The minimum optical phonon frequency, shear modulus and transverse speed of sound given here for 6 crystals that contain oxygen are results of PET-OMat-S calculations carried out with UPET.

```
crystal    structure  min. optical phonon at Γ (cm⁻¹)  shear modulus (GPa)  transverse speed of sound (km/s)
GeO2            Pa-3                           175.84                139.5                               4.7
MgTiO3           R3c                           225.74                 74.3                               4.4
Mn2SiO4       spinel                           103.09                 75.8                               4.1
ScNi2RuO6         R3                           162.81                 74.8                               3.7
HfTa2VO8        C222                            72.09                 53.4                               2.7
LiNbMoO6          R3                           123.51                 27.1                               2.5
```

GeO2 has the highest shear modulus of the table, 139.5 GPa, and LiNbMoO6 the lowest, 27.1 GPa. Where the shear modulus is higher, the transverse speed of sound is usually higher too. Mn2SiO4 does not follow this tendency. Compared with MgTiO3, it has the higher shear modulus (75.8 GPa against 74.3 GPa), but the lower transverse speed of sound (4.1 km/s against 4.4 km/s).